# Crystals of space group I-42m that contain selenium and their calculated lattice parameter a, minimum optical phonon frequency and maximum zone-centre phonon frequency without LO shift

For 13 crystals of space group I-42m that contain selenium, the lattice parameter a, minimum optical phonon frequency and maximum zone-centre phonon frequency without LO shift were obtained from PBEsol calculations carried out in the unnamed code, and the results are compiled below.

| crystal | a (Å) | min. optical phonon at Γ (cm⁻¹) | max. phonon at Γ, no LO shift (cm⁻¹) |
|---|---|---|---|
| ZnAl2Se4 | 5.413 | 84.85 | 403.28 |
| Mg2GaCuSe4 | 5.739 | 62.07 | 301.67 |
| MgCu2SnSe4 | 5.771 | 51.24 | 293.01 |
| Mg2ZnCdSe4 | 5.911 | 59.53 | 289.11 |
| Ag2HgGeSe4 | 5.900 | 18.32 | 258.91 |
| Zn2GaAgSe4 | 5.768 | 44.71 | 247.26 |
| HfZnCu2Se4 | 5.676 | 43.83 | 236.78 |
| GaCd2AgSe4 | 6.002 | 32.80 | 233.67 |
| CdCu2SnSe4 | 5.804 | 45.44 | 224.40 |
| Cu2HgSnSe4 | 5.816 | 36.16 | 223.94 |
| Cu2ZnSnSe4 | 5.661 | 56.18 | 222.58 |
| CdAg2SnSe4 | 5.981 | 27.68 | 220.97 |
| InCd2AgSe4 | 6.077 | 33.63 | 202.60 |

Crystals with a larger lattice parameter a tend to show a lower minimum optical phonon frequency. One counterexample is found in Mg2ZnCdSe4, whose lattice parameter a is larger than that of HfZnCu2Se4 (5.911 Å against 5.676 Å) while its minimum optical phonon frequency is higher (59.53 cm⁻¹ against 43.83 cm⁻¹). The trend is also broken by InCd2AgSe4 and Ag2HgGeSe4, since the lattice parameter a of InCd2AgSe4 (6.077 Å) is larger than that of Ag2HgGeSe4 (5.900 Å), while the minimum optical phonon frequency of InCd2AgSe4 (33.63 cm⁻¹) is higher than that of Ag2HgGeSe4 (18.32 cm⁻¹).

Calculations of this kind do not indicate whether all of the listed crystals can be prepared, and some have been proposed only in theory.